Using UPET 0.3.1 with PET-MAD-S 1.6, we computed surface energy and mean nearest-neighbour distance for 17 films that contain tin. The values follow.

| crystal | crystal structure | film | surface energy (J/m²) | mean nearest-neighbour distance (Å) |
|---|---|---|---|---|
| Sn2Pb3SeS4(11-20) | R3m | 4.2 Å | 0.16 | 2.66 |
| CuAuSn8(010) | C222 | 5.9 Å | 0.30 | 2.72 |
| SnSeS(110) | Imma | 5.4 Å | 0.33 | 2.49 |
| ZnSnTeC(11-20) | R3m | 5.7 Å | 0.40 | 2.09 |
| Sn2SeS(100) | Pmn2_1 | 8.2 Å | 0.41 | 2.60 |
| SnS2(001) | Fd-3m | 7.8 Å | 0.41 | 2.52 |
| SnP(110) | I4mm | 5.4 Å | 0.43 | 2.62 |
| HfSnS4(110) | Imma | 7.7 Å | 0.52 | 2.49 |
| GeSn4C3(11-20) | R3m | 5.7 Å | 0.69 | 2.03 |
| CaMg2Sn2S5(100) | I4/mmm | 6.0 Å | 0.78 | 2.64 |
| AuPd2Sn2(11-20) | P3m1 | 4.4 Å | 0.84 | 2.72 |
| PdSnS(010) | Pca2_1 | 12.2 Å | 0.87 | 2.46 |
| CdCu2Sn(11-20) | P-6m2 | 8.4 Å | 0.93 | 2.55 |
| CuAuSn2(010) | Imm2 | 10.5 Å | 1.05 | 2.63 |
| IrSnSe(010) | P2_1/c | 9.5 Å | 1.07 | 2.48 |
| Li2AgSn2(001) | I4_1/amd | 9.9 Å | 1.11 | 2.76 |
| Pd3Sn(111) | Cu3Au type | 11.7 Å | 1.28 | 2.79 |

Here the surface energy and the mean nearest-neighbour distance are not clearly related. Mean surface energy: 1.00 J/m² for the 3 crystals that contain palladium, 0.61 J/m² for the others. The highest surface energy belongs to Pd3Sn(111) (1.28 J/m²), the lowest to Sn2Pb3SeS4(11-20) (0.16 J/m²).